## Films with (0001) faces: work function and maximum atomic spin moment

The work function and maximum atomic spin moment shown here for 6 films with (0001) faces are calculated values. The unnamed code was used, with r2SCAN as the method. The crystal structures had been relaxed with PBEsol before these calculations.

| crystal | crystal structure | film | work function (eV) | max. spin moment of an atom (μB) |
|---|---|---|---|---|
| EuCd2As2(0001) | P-3m1 | 21.3 Å | 3.25 | 6.835 |
| Fe3Sn(0001) | P6_3/mmc | 6.4 Å | 4.56 | 2.754 |
| Fe6GeSn(0001) | – | 8 Å, Ge at the surface | 4.61 | 2.874 |
| Fe6SiSn(0001) | – | 8 Å, Si at the surface | 4.65 | 2.864 |
| Mn3Ni3Sn2(0001) | – | 8 Å, Ni at the surface | 4.66 | 3.190 |
| GaFe6Sn(0001) | – | 8 Å, Ga at the surface | 4.68 | 2.880 |

Of all crystals in the table, EuCd2As2(0001) has the smallest work function (3.25 eV) and GaFe6Sn(0001) the largest (4.68 eV). Between work function and maximum atomic spin moment, no clear connection can be made out for these crystals.